Calculated effective electron mass, band gap and formation energy for crystals that contain silicon

We ran r2SCAN calculations in VASP for 13 crystals that contain silicon, and the table gives their effective electron mass, band gap and formation energy.

\begin{tabular}{lrrrr}
\hline
crystal & structure & electron mass (mₑ) & band gap (eV) & formation energy (eV/atom) \\
\hline
Y12SiO20 & I23 & 3.04 & 3.469 & -3.65 \\
Y2TiSiO7 & Cm & 2.97 & 4.836 & -3.60 \\
ZrHf2SiO8 & Cmmm & 1.05 & 3.165 & -3.50 \\
SrHfSi3O9 & P-6c2 & 0.52 & 5.402 & -3.35 \\
HfSi2GeO8 & P3 & 0.61 & 5.224 & -2.82 \\
Si3CO8 & P1 & 0.58 & 6.616 & -2.47 \\
HfSi5N8 & R-3m & 0.47 & 2.484 & -1.08 \\
Zn4Si3GeN8 & P1 & 0.30 & 3.584 & -0.84 \\
Nb2Co2SiGe & P-4m2 & 0.25 & 1.158 & -0.59 \\
Nb4Co4SiGe3 & P-43m & 0.26 & 1.256 & -0.56 \\
Mg6SiTe2C & Fm-3m & 0.32 & 1.171 & -0.34 \\
HfSi7C8 & Pm & 0.43 & 1.938 & -0.26 \\
Si9C & I-4 & 0.27 & 0.973 & 0.05 \\
\hline
\end{tabular}

Si3CO8 tops the table in band gap with 6.616 eV, while Si9C comes last with 0.973 eV. There is a tendency for the band gap to be smaller in crystals whose formation energy is higher. Si3CO8 and Y12SiO20 go against this. The formation energy is −2.47 eV/atom for Si3CO8 and −3.65 eV/atom for Y12SiO20, while the band gap is 6.616 eV for Si3CO8 and 3.469 eV for Y12SiO20, so Si3CO8 has the larger band gap despite its higher formation energy. HfSi7C8 and Nb2Co2SiGe also go against the tendency. The formation energy of HfSi7C8 is higher, at −0.26 eV/atom compared with −0.59 eV/atom for Nb2Co2SiGe, but its band gap is larger, with 1.938 eV against 1.158 eV. Of the crystals in the table, 6 contain oxygen. Their mean band gap is 4.785 eV, and that of the others is 1.795 eV.